# Computed mean nearest-neighbour distance, density, formation energy and band gap of crystals that contain tellurium

For this part of the report, 10 crystals that contain tellurium were calculated with r2SCAN in GPAW, and their mean nearest-neighbour distance, density, formation energy and band gap are given in the table.

| crystal | structure | mean nearest-neighbour distance (Å) | density (g/cm³) | formation energy (eV/atom) | band gap (eV) |
|---|---|---|---|---|---|
| TeSe3 | Im-3m | 2.91 | 6.141 | 0.212 | 0.00 |
| Bi2Te3 | R-3m | 3.14 | 7.947 | 0.042 | 0.00 |
| Sn6Te2Se3S | C2/m | 2.99 | 6.034 | −0.333 | 0.00 |
| CdHg2Te3 | P3m1 | 2.84 | 7.016 | −0.337 | 0.00 |
| SrGeTeS6 | P-31m | 2.51 | 3.554 | −0.408 | 0.00 |
| CdTe | P3_121 | 2.86 | 6.388 | −0.465 | 0.61 |
| YIn3Te4 | I422 | 3.08 | 6.675 | −0.533 | 0.00 |
| Cd3Te2Se | P31m | 2.73 | 5.665 | −0.615 | 0.92 |
| Y4P2Te3 | P-6m2 | 2.97 | 4.792 | −1.096 | 0.00 |
| K2TeBrF6 | Fm-3m | 2.39 | 2.779 | −2.129 | 0.00 |

I found that a higher density usually went together with a larger mean nearest-neighbour distance. This did not hold for CdHg2Te3 and Sn6Te2Se3S. The density of CdHg2Te3 was higher, 7.016 g/cm³ against 6.034 g/cm³, yet its mean nearest-neighbour distance was smaller, 2.84 Å against 2.99 Å. Another exception was CdTe compared with Y4P2Te3. With 6.388 g/cm³, CdTe had the higher density (against 4.792 g/cm³ for Y4P2Te3), yet we obtained a smaller mean nearest-neighbour distance for CdTe, 2.86 Å against 2.97 Å. The mean nearest-neighbour distance ranged from 2.39 Å for K2TeBrF6 to 3.14 Å for Bi2Te3.